Below are maximum zone-centre phonon frequency without LO shift, density and minimum optical phonon frequency for 16 crystals of space group Fmmm. The values come from PET-MAD-S 1.6 calculations run in UPET 0.3.1.

```
crystal	max. phonon at Γ, no LO shift (cm⁻¹)	density (g/cm³)	min. optical phonon at Γ (cm⁻¹)
SiC	1158.5	2.908	290.01
CaSbCl	257.6	4.006	51.01
SiSn	438.2	4.266	89.80
Ti4Si3C	458.1	4.330	-247.50
GaInTeSe	259.3	5.651	-34.05
AlInCu	247.2	6.720	70.95
ZnCuSn	226.9	7.432	59.67
NbMo4	212.7	9.779	82.45
AgMo4	227.0	10.140	32.69
TaMo6	214.2	11.169	58.83
Nb3W2	179.4	12.435	59.92
Ta2F	471.8	13.171	89.06
Ti2W5	221.2	15.006	35.41
TiW4	215.8	16.231	62.79
TaW2	166.8	18.356	104.20
ReW2	177.5	19.767	86.21
```

As a rule, where the maximum zone-centre phonon frequency without LO shift is higher, the density is lower. Against the trend, Ta2F has a higher maximum zone-centre phonon frequency without LO shift than AlInCu, 471.8 cm⁻¹ against 247.2 cm⁻¹, and a density that is higher, 13.171 g/cm³ against 6.720 g/cm³.

Of the crystals listed, 5 contain tungsten. For them the density averages 16.359 g/cm³. The remaining crystals average 7.234 g/cm³. 19.767 g/cm³ for ReW2 is the highest density listed. The lowest is 2.908 g/cm³, for SiC.

Any negative value among the phonon frequencies stands for an imaginary frequency. The structure is then not stable in this form.